### Calculated band gap, mean nearest-neighbour distance and density of crystals that contain oxygen

This table collects calculated band gap, mean nearest-neighbour distance and density for 19 crystals that contain oxygen, obtained with rev-vdW-DF2 in CP2K 2026.2. The mean atomic mass requires no calculation beyond the formula itself.

| crystal | structure | band gap (eV) | mean nearest-neighbour distance (Å) | mean atomic mass (u) | density (g/cm³) |
|---|---|---|---|---|---|
| MgCO3 | R-3c | 5.0 | 1.47 | 17 | 2.90 |
| Sr2TaInO6 | Fm-3m | 4.0 | 2.17 | 57 | 6.79 |
| TiO2 | P4_2/mnm | 1.8 | 1.95 | 27 | 4.21 |
| Na2HgO2 | I4/mmm | 1.6 | 2.15 | 56 | 5.94 |
| NaNbO3 | P4/mbm | 1.6 | 2.10 | 33 | 4.48 |
| Ba2IrO4 | I4/mmm | 0.0 | 2.23 | 76 | 8.02 |
| Ba2ZrO4 | I4/mmm | 3.1 | 2.27 | 61 | 5.95 |
| GeSnO4 | Pnc2 | 0.8 | 1.92 | 43 | 6.40 |
| TiO2 | Fd-3m | 3.3 | 1.82 | 27 | 1.80 |
| Ge3SnO8 | P2 | 1.0 | 1.91 | 39 | 6.25 |
| La2Ti2O7 | Cmc2_1 | 2.8 | 1.98 | 44 | 5.74 |
| SiO2 | rutile | 5.0 | 1.78 | 20 | 4.16 |
| NaInO | P4/mmm | 0.0 | 2.31 | 51 | 4.94 |
| TiSi2O6 | C222 | 4.1 | 1.65 | 22 | 2.34 |
| CO2 | I-42d | 7.8 | 1.41 | 15 | 3.15 |
| TiNbPb2O6 | P4/mmm | 0.0 | 2.16 | 65 | 8.22 |
| CaMgC2O6 | R-3 | 5.0 | 1.49 | 18 | 2.80 |
| Al2O3 | R-3c | 5.9 | 1.87 | 20 | 3.89 |
| BaSr2Nb3O9 | P4/mmm | 0.0 | 2.20 | 49 | 5.98 |

As a tendency, band gap and mean atomic mass move in opposite directions across these crystals. The tendency does not hold for Sr2TaInO6 and Ge3SnO8. With 4.0 eV against 1.0 eV, Sr2TaInO6 leads in band gap, while its mean atomic mass of 57 u is higher than the 39 u of Ge3SnO8. A mean band gap of 5.9 eV holds for the 3 crystals that contain carbon, and a mean of 2.2 eV for all others.